Crystals that contain silicon and their volume per atom and formation energy

Calculations with SevenNet at the SevenNet-l3i5 level furnish the volume per atom and formation energy of the 9 crystals that contain silicon collected in the following table. The column giving the mean atomic mass is derived from the formula, not from the calculations.

| crystal | structure | mean atomic mass (u) | volume per atom (Å³) | formation energy (eV/atom) |
|---|---|---|---|---|
| TaSi2 | P6_222 | 79.04 | 14.7 | -0.48 |
| NiPdSi2 | Pmc2_1 | 55.32 | 13.6 | -0.53 |
| Ni2SiGe | Pmc2_1 | 54.53 | 12.8 | -0.40 |
| SiGeO4 | Pc | 27.45 | 15.8 | -2.19 |
| CeSiO4 | I4_1/amd | 38.70 | 13.0 | -3.10 |
| SiGeO4 | R-3m | 27.45 | 19.2 | -2.14 |
| ZrTi3Si4 | Pmmm | 43.40 | 15.7 | -0.53 |
| Si3SnO8 | P3 | 27.58 | 18.0 | -2.40 |
| RuSi | CsCl type | 64.58 | 12.7 | -0.64 |

There is a general tendency for the volume per atom to be smaller in those crystals whose mean atomic mass is higher. Compare TaSi2 with Ni2SiGe. With 79.04 u against 54.53 u, TaSi2 has a higher mean atomic mass, yet its volume per atom of 14.7 Å³ is larger than the 12.8 Å³ of Ni2SiGe. The volume per atom is largest for SiGeO4 (R-3m), with 19.2 Å³, and smallest for RuSi, with 12.7 Å³.